Calculations with BLYP in SIESTA 5.4.2 gave the density of states near the Fermi level and work function of 6 films that contain titanium, which are listed in the table. Before these calculations, all structures were relaxed with PBE.

| crystal | crystal structure | film | DOS within 0.2 eV of the Fermi level (states/eV per atom) | work function (eV) |
|---|---|---|---|---|
| TiSi2(001) | Cmcm | 8.9 Å | 0.37 | 3.966 |
| TiNiSiGe(100) | Pmn2_1 | 5.8 Å | 0.77 | 3.925 |
| TiVSi4(010) | Amm2 | 5.2 Å | 0.75 | 3.894 |
| HfTiN(100) | Pmn2_1 | 4.7 Å | 1.01 | 2.654 |
| YTiSi(100) | P4/nmm | 6.1 Å | 1.17 | 2.636 |
| TiCu(11-20) | WC type | 5.4 Å | 1.33 | 2.560 |

A higher density of states near the Fermi level tended to go with a smaller work function in this table. TiNiSiGe(100) and TiVSi4(010) did not fit this. The density of states near the Fermi level of TiNiSiGe(100) was higher (0.77 states/eV per atom against 0.75 states/eV per atom), but its work function, 3.925 eV, was larger than the 3.894 eV of TiVSi4(010). TiSi2(001) came out with the largest work function (3.966 eV), while TiCu(11-20) had the smallest (2.560 eV).